## Change in volume per atom and distance to the site's neighbours of point defects in crystals that contain tellurium

For 7 point defects in crystals that contain tellurium, we calculated the change in volume per atom and distance to the site's neighbours with PBE+D3(BJ), using GPAW. The results are collected in the following table.

```
crystal     crystal structure                      defect  change in volume (%)  mean distance to neighbours (Å)
WMoTeS3                  P3m1  Sb-doped, cell of 36 atoms                  2.04                            2.806
W2TeSe3                  P3m1                    8.33% Sb                  0.67                            2.743
Ga3InTeSe3               P3m1                    8.33% Bi                  1.35                            2.693
Ga4TeSe2S                P3m1                    6.25% Sn                  0.97                            2.657
Ga4Te3Se                 P3m1  Si-doped, cell of 32 atoms                 -0.67                            2.574
WMoTeSe3                 P3m1  Ta-doped, cell of 24 atoms                  0.45                            2.572
Ga4Te3S                  P3m1                    8.33% As                 -1.54                            2.441
```

Looking at the change in volume per atom column, the values range from -1.54 % for Ga4Te3S with 8.33% As up to 2.04 % for Sb-doped WMoTeS3. On the whole, a larger change in volume per atom tends to come with a larger distance to the site's neighbours. An exception: Ga3InTeSe3 with 8.33% Bi has a change in volume per atom of 1.35 % and W2TeSe3 with 8.33% Sb one of 0.67 %, so the change in volume per atom of Ga3InTeSe3 with 8.33% Bi is larger. Even so, the distance to the site's neighbours of Ga3InTeSe3 with 8.33% Bi (2.693 Å) is smaller than that of W2TeSe3 with 8.33% Sb (2.743 Å). If you take only the 3 crystals that contain tungsten, the mean change in volume per atom is 1.05 %, compared with 0.03 % for the rest.